Using PBEsol in Quantum ESPRESSO, we calculated the density of states near the Fermi level, work function, mean nearest-neighbour distance and band gap of 11 films that contain gallium, which the table below summarizes.

| crystal | crystal structure | film | DOS within 0.2 eV of the Fermi level (states/eV per atom) | work function (eV) | mean nearest-neighbour distance (Å) | band gap (eV) |
|---|---|---|---|---|---|---|
| Be2GaNi3(110) | – | 11 Å, Ga at the surface | 0.4 | 4.184 | 2.236 | 0.00 |
| Ta2GaC(11-20) | P6_3/mmc | 6.2 Å | 0.6 | 3.870 | 2.243 | 0.00 |
| MnGaCo2(110) | Heusler | 6.0 Å | 1.0 | 4.773 | 2.384 | 0.00 |
| MnGaNi2(100) | I4/mmm | 5.6 Å | 0.7 | 4.531 | 2.440 | 0.00 |
| Li2GaRh(110) | F-43m | 4.2 Å | 0.5 | 3.418 | 2.492 | 0.00 |
| Ga2Cu(001) | P4/mmm | 17.3 Å | 0.4 | 4.750 | 2.562 | 0.00 |
| GaAu(100) | Pnma | 6.1 Å | 0.4 | 4.448 | 2.593 | 0.00 |
| TiGaSb(100) | Fdd2 | 3.9 Å | 0.6 | 4.487 | 2.606 | 0.00 |
| Hf2GaSi(100) | Pmn2_1 | 3.7 Å | 1.1 | 4.105 | 2.624 | 0.00 |
| GaInSe2(110) | P4/mmm | 5.7 Å | 0.3 | 4.451 | 2.707 | 0.00 |
| Ti9Ga2In(0001) | – | 7 Å, Ga at the surface | 1.5 | 4.314 | 2.830 | 0.00 |

No systematic trend connects the mean nearest-neighbour distance with the density of states near the Fermi level in the table. TiGaSb(100) and Hf2GaSi(100) have nearly the same mean nearest-neighbour distance (2.606 Å and 2.624 Å) but clearly different values of the density of states near the Fermi level (0.6 states/eV per atom and 1.1 states/eV per atom). The mean nearest-neighbour distance spans from 2.236 Å for Be2GaNi3(110) to 2.830 Å for Ti9Ga2In(0001).